The band gaps in this table come from LAK calculations in VASP and cover 9 crystals that contain gallium. The crystal structures were relaxed with PBEsol before these calculations. I took the mean atomic mass straight from the formula, not from the calculations.

```
crystal	structure	mean atomic mass (u)	band gap (eV)
Ga3In5Sb4P4	Pm	87.1	0.0
Ga5SbAs6	Pmm2	76.7	0.0
GaInSb2	R-3m	107.0	0.0
ZnGa4Ni	C2/m	67.2	0.0
ScAlGa2N4	R3m	33.4	2.0
Al2Ga4SbAs5	Pm	69.1	1.0
Ga4As3P	R3m	66.8	1.6
Ga2InAsP2	Imm2	65.2	1.7
Ga4PN3	P-43m	44.0	0.5
```

I see a general tendency for a higher mean atomic mass to go with a smaller band gap. One case against the trend: for Ga4As3P the mean atomic mass is 66.8 u and the band gap is 1.6 eV, for Ga4PN3 the mean atomic mass is 44.0 u and the band gap is 0.5 eV. The higher mean atomic mass here comes with the larger band gap.

Mean band gap: 0.2 eV for the 4 crystals that contain antimony, 1.2 eV for all others. ZnGa4Ni and Ga4As3P are close in mean atomic mass, at 67.2 u and 66.8 u, yet their band gaps are 0.0 eV and 1.6 eV.